The table below lists the elastic constant C44, elastic constant C12 and elastic constant C13 of 15 crystals of the NiAs type, all calculated with PBEsol in the unnamed plane-wave code.

| crystal | C44 (GPa) | C12 (GPa) | C13 (GPa) |
|---|---|---|---|
| WN | 90.0 | 275 | 313 |
| ZrC | 178.3 | 128 | 171 |
| NbCu | 71.0 | 168 | 134 |
| RhPb | 82.3 | 119 | 104 |
| ZrSe | 146.7 | 93 | 95 |
| ZrTe | 124.3 | 65 | 85 |
| SiGe | 42.1 | 51 | 81 |
| SiSn | 36.5 | 50 | 62 |
| AuPb | 25.7 | 67 | 59 |
| SiPb | 34.0 | 46 | 51 |
| InSn | 14.7 | 42 | 42 |
| SrO | 38.1 | 69 | 33 |
| MgTe | 20.8 | 38 | 29 |
| AlI | 15.7 | 4 | 17 |
| SmY | 16.8 | 22 | 10 |

In general, the elastic constant C13 and the elastic constant C12 go up together, although not in every case. This does not hold for SiSn and SrO, though: the elastic constant C13 of SiSn is higher (62 GPa compared with 33 GPa), yet its elastic constant C12 is lower than that of SrO (50 GPa compared with 69 GPa). The same thing happens with SiGe and AuPb. Even though SiGe has the higher elastic constant C13, at 81 GPa versus 59 GPa, its elastic constant C12 is lower: 51 GPa for SiGe and 67 GPa for AuPb. Of all the crystals in the table, WN has the highest elastic constant C12 (275 GPa) and AlI the lowest (4 GPa).